Maximum zone-centre phonon frequency without LO shift and birefringence for a set of crystals that contain tin

Below are the maximum zone-centre phonon frequency without LO shift and birefringence of 15 crystals that contain tin. The values are results of PBEsol calculations carried out with VASP. The mean atomic mass is not a result of the calculations. It follows directly from the chemical formula.

```
crystal       structure  max. phonon at Γ, no LO shift (cm⁻¹)  mean atomic mass (u)  birefringence, extraordinary less ordinary index
Si7SnC8            P3m1                                   931                    26                                             0.092
Si3SnO8             P-4                                  1107                    28                                             0.035
Mg4TiSnO8         F-43m                                   736                    28                                             0.000
Si4SnC5            P3m1                                   915                    29                                             0.104
TiSi2SnO8         I-4m2                                  1027                    29                                             0.023
Mg4ZrSnO8         F-43m                                   760                    31                                             0.000
Mg2TiSnO6            R3                                   670                    31                                            −0.214
SnSiO4            I-4m2                                   847                    35                                             0.025
SnSiO4           I4_1md                                   855                    35                                             0.081
SnSiO4              I-4                                   938                    35                                             0.018
SrSnO3              R-3                                   594                    51                                            −0.093
SnF2           fluorite                                   233                    52                                             0.000
HfSnO4          P-42_1m                                   770                    60                                             0.122
K2SnBr6           Fm-3m                                   214                    75                                             0.000
HfNiSn     half-Heusler                                   230                   119                                             0.000
```

For most crystals in the table, a higher maximum zone-centre phonon frequency without LO shift corresponds to a higher birefringence. The trend is broken by TiSi2SnO8 and HfSnO4. With 1027 cm⁻¹, TiSi2SnO8 has a higher maximum zone-centre phonon frequency without LO shift than HfSnO4 with 770 cm⁻¹, but the birefringence of TiSi2SnO8 (0.023) is lower than that of HfSnO4 (0.122). With 0.122, HfSnO4 has the highest birefringence in the table, while Mg2TiSnO6 has the lowest, -0.214.